# Computed bulk modulus and elastic constant C11 of crystals of four elements

Here 10 crystals of four elements are listed with bulk modulus and elastic constant C11. These values were calculated in SevenNet with SevenNet-0.

```
crystal     structure  bulk modulus (GPa)  C11 (GPa)
TiNb2CN2        P-6m2               291.4     454.73
Al4Ni2RhRu       R-3m               180.3     246.30
Zr2NbMn8Al       P3m1               170.0     212.48
Zr2HfNbO8       P-4m2               158.3     307.21
Ca2IrSnO6      P4/mmm               156.0     236.44
GdMn2AlAs        I4mm                88.3     104.06
In6IrSi2O8      Fm-3m                87.2     119.58
MgCu2SeS2        P3m1                62.6      86.11
Mg3HgSeS3        P3m1                47.2      69.24
CaInAsSe          R3m                34.8      48.90
```

Where the bulk modulus is higher, the elastic constant C11 is usually higher too. One exception is Al4Ni2RhRu. Its bulk modulus of 180.3 GPa exceeds the 158.3 GPa of Zr2HfNbO8. Its elastic constant C11, 246.30 GPa, is nevertheless lower than the 307.21 GPa of Zr2HfNbO8. The mean bulk modulus is 48.2 GPa for crystals that contain selenium. There are 3 of them. The remaining crystals average 161.6 GPa.